For 10 films with (111) faces, surface energy and mean nearest-neighbour distance were calculated with r2SCAN, using VASP. The table gives the results.

| crystal | crystal structure | film | surface energy (J/m²) | mean nearest-neighbour distance (Å) |
|---|---|---|---|---|
| Cs2SnI6(111) | Fm-3m | 13.3 Å | 0.065 | 3.1488 |
| K2S(111) | antifluorite | 12.9 Å | 0.204 | 3.2016 |
| Ba(111) | fcc | 10.7 Å | 0.323 | 4.4717 |
| SrF2(111) | fluorite | 6.6 Å | 0.437 | 2.4807 |
| Ca2Si(111) | antifluorite | 16.6 Å | 0.547 | 3.0979 |
| AgAu3(111) | Cu3Au type | 4.7 Å | 0.860 | 2.9056 |
| MgAg3(111) | Cu3Au type | 4.7 Å | 0.866 | 2.8677 |
| Cu3Au(111) | Cu3Au type | 4.3 Å | 1.270 | 2.5684 |
| Pd3Sn(111) | Cu3Au type | 13.8 Å | 1.291 | 2.8018 |
| Ni(111) | fcc | 8.1 Å | 2.117 | 2.4401 |

Ba(111) has the largest mean nearest-neighbour distance in the table, 4.4717 Å. Ni(111) has the smallest, 2.4401 Å. Surface energy and mean nearest-neighbour distance tend to move in opposite directions. A higher surface energy usually comes with a smaller mean nearest-neighbour distance. The tendency does not always hold. For MgAg3(111), the surface energy is higher than for SrF2(111) (0.866 J/m² against 0.437 J/m²), and still its mean nearest-neighbour distance is larger (2.8677 Å against 2.4807 Å).